This memo reports density, elastic constant C11 and elastic constant C13 for 8 crystals of space group I4/mmm. All values come from PET-OMat-S calculations in UPET.

| crystal | density (g/cm³) | C11 (GPa) | C13 (GPa) |
|---|---|---|---|
| Cu2Ir | 13.7 | 288 | 174.9 |
| Fe4Pd | 8.7 | 213 | 162.2 |
| Co4Pd | 9.6 | 302 | 127.9 |
| Zr2Hf3N5 | 11.0 | 414 | 118.8 |
| TaAl2Co | 8.2 | 168 | 114.2 |
| TiGa5Cu2 | 7.3 | 151 | 80.1 |
| Al3Ag | 4.6 | 96 | 62.4 |
| CdPb2Te2Se | 7.4 | 51 | 13.8 |

In general, where the elastic constant C11 is higher, the density is higher too. One exception is Co4Pd compared with Cu2Ir. Its elastic constant C11 is higher (302 GPa against 288 GPa), while its density is lower (9.6 g/cm³ against 13.7 g/cm³). Cu2Ir has the highest density in the table, at 13.7 g/cm³, and Al3Ag the lowest, at 4.6 g/cm³.